**Table of crystals that contain aluminium with their computed mean nearest-neighbour distance, formation energy and density**

The table below lists 14 crystals that contain aluminium with their mean nearest-neighbour distance, formation energy and density. All of these values come from PBEsol calculations run in VASP.

| crystal | structure | mean nearest-neighbour distance (Å) | formation energy (eV/atom) | density (g/cm³) |
|---|---|---|---|---|
| AlIn2N3 | Cm | 1.9958 | −0.45 | 6.04 |
| Ti3AlC2 | P6_3/mmc | 2.2163 | −0.84 | 4.33 |
| Sc2AlInN4 | P3m1 | 2.0219 | −1.20 | 4.42 |
| AlCoO3 | R-3 | 1.8632 | −2.08 | 5.23 |
| Al2Co2Cu3 | R3m | 2.5041 | 0.04 | 7.17 |
| NaAlSe2 | I-42d | 2.5163 | −1.00 | 3.35 |
| La2ScAlO6 | Cm | 2.0211 | −3.39 | 4.92 |
| Ta2Al3C4 | P6_3/mmc | 2.0490 | −0.30 | 8.18 |
| AlCd | CsCl type | 2.9530 | 0.23 | 5.84 |
| AlH2F | P4/mmm | 1.7266 | −1.16 | 1.90 |
| Al4AsP3 | Pm | 2.3776 | −0.54 | 2.72 |
| Al2In4Sb5As | P3m1 | 2.7127 | −0.07 | 5.23 |
| Al12Mo | Im-3 | 2.7134 | −0.11 | 3.26 |
| Al7Cu | P-6m2 | 2.7271 | 0.01 | 3.36 |

If you scan the mean nearest-neighbour distance column, the top value belongs to AlCd with 2.9530 Å and the bottom value to AlH2F with 1.7266 Å. As a rough pattern, crystals with a larger mean nearest-neighbour distance also tend to have a higher formation energy, though not every pair follows it. One pair that breaks the pattern is NaAlSe2 and Ta2Al3C4. The mean nearest-neighbour distance of NaAlSe2 is 2.5163 Å and that of Ta2Al3C4 is 2.0490 Å, yet the formation energy of NaAlSe2, −1.00 eV/atom, is lower than the −0.30 eV/atom of Ta2Al3C4. The same thing happens with La2ScAlO6 and AlH2F. La2ScAlO6 has a larger mean nearest-neighbour distance than AlH2F (2.0211 Å versus 1.7266 Å), and still its formation energy is lower, −3.39 eV/atom compared with −1.16 eV/atom. For AlIn2N3 and La2ScAlO6 the mean nearest-neighbour distance is almost equal, 1.9958 Å versus 2.0211 Å. The formation energy is not: −0.45 eV/atom versus −3.39 eV/atom.